The table lists the outward shift of the neighbours, defect formation energy and maximum gap near the Fermi level of 6 point defects in crystals that contain selenium, calculated with LDA in the unnamed plane-wave code.

```json
[
  {"crystal": "Bi3Sb3Te5Se4", "crystal structure": "–", "defect": "Se vacancy (next to 2 Bi and 4 Sb), sheet, cell of 29 atoms", "mean outward shift of neighbours (Å)": -0.1, "defect formation energy (eV)": 1.970, "max. gap near the Fermi level (eV)": 0.37},
  {"crystal": "AlGaCu2Se4", "crystal structure": "I-4", "defect": "Al vacancy, cell of 39 atoms", "mean outward shift of neighbours (Å)": -0.2, "defect formation energy (eV)": 3.156, "max. gap near the Fermi level (eV)": 0.64},
  {"crystal": "GeSnSeS3", "crystal structure": "C2/m", "defect": "S vacancy (next to 2 Ge and 1 Sn), cell of 23 atoms", "mean outward shift of neighbours (Å)": 0.1, "defect formation energy (eV)": 1.089, "max. gap near the Fermi level (eV)": 0.28},
  {"crystal": "SnPbSeS", "crystal structure": "–", "defect": "Pb-on-Se antisite, sheet, cell of 36 atoms", "mean outward shift of neighbours (Å)": -0.1, "defect formation energy (eV)": 2.681, "max. gap near the Fermi level (eV)": 0.56},
  {"crystal": "Mg3Cd5Te6Se2", "crystal structure": "R3m", "defect": "Se vacancy (next to 4 Cd), cell of 47 atoms", "mean outward shift of neighbours (Å)": 0.0, "defect formation energy (eV)": 2.715, "max. gap near the Fermi level (eV)": 0.94},
  {"crystal": "In4SeS5", "crystal structure": "C2", "defect": "S-on-Se antisite, cell of 40 atoms", "mean outward shift of neighbours (Å)": -0.1, "defect formation energy (eV)": -0.362, "max. gap near the Fermi level (eV)": 0.23}
]
```

The Se vacancy in Mg3Cd5Te6Se2 has the largest maximum gap near the Fermi level of all entries, 0.94 eV, while the S-on-Se antisite in In4SeS5 has the smallest maximum gap near the Fermi level, 0.23 eV. A larger maximum gap near the Fermi level is mostly accompanied by a higher defect formation energy in this table. Although the maximum gap near the Fermi level of the Se vacancy in Mg3Cd5Te6Se2 (0.94 eV) is larger than that of the Al vacancy in AlGaCu2Se4 (0.64 eV), the defect formation energy of the Se vacancy in Mg3Cd5Te6Se2 (2.715 eV) is lower than that of the Al vacancy in AlGaCu2Se4 (3.156 eV).